The table below holds the change in volume per atom, distance to the site's neighbours and density of states near the Fermi level for 7 point defects in crystals that contain tungsten. All values are computed with PBEsol in VASP.

| crystal | crystal structure | defect | change in volume (%) | mean distance to neighbours (Å) | DOS within 0.4 eV of the Fermi level (states/eV per atom) |
|---|---|---|---|---|---|
| Ta2W3Mo | Cmm2 | 16.7% Bi | 3.8 | 2.878 | 0.7 |
| Al5W3 | Pmmm | 20% Cd | 4.8 | 2.880 | 0.6 |
| W2C | P-31m | S-doped, cell of 27 atoms | 3.0 | 2.292 | 0.6 |
| HfWC | P3m1 | B-doped, cell of 27 atoms | 0.5 | 2.223 | 0.5 |
| TaWMoN3 | P3m1 | Nb-doped, cell of 24 atoms | 0.0 | 2.209 | 0.5 |
| WMoN2 | P6_3/mmc | 6.25% O | 0.4 | 2.231 | 0.4 |
| Ta2W4CN5 | Cm | 10% O | 0.7 | 2.267 | 0.4 |

I find the largest change in volume per atom for Al5W3 with 20% Cd (4.8 %) and the smallest change in volume per atom for Nb-doped TaWMoN3 (0.0 %). Most crystals with a larger distance to the site's neighbours also come out with a larger change in volume per atom.

WMoN2 with 6.25% O has a larger distance to the site's neighbours than B-doped HfWC (2.231 Å against 2.223 Å), yet its change in volume per atom is smaller (0.4 % against 0.5 %). The mean change in volume per atom comes to 0.4 % over the 3 crystals that contain nitrogen, and to 3.0 % over all others.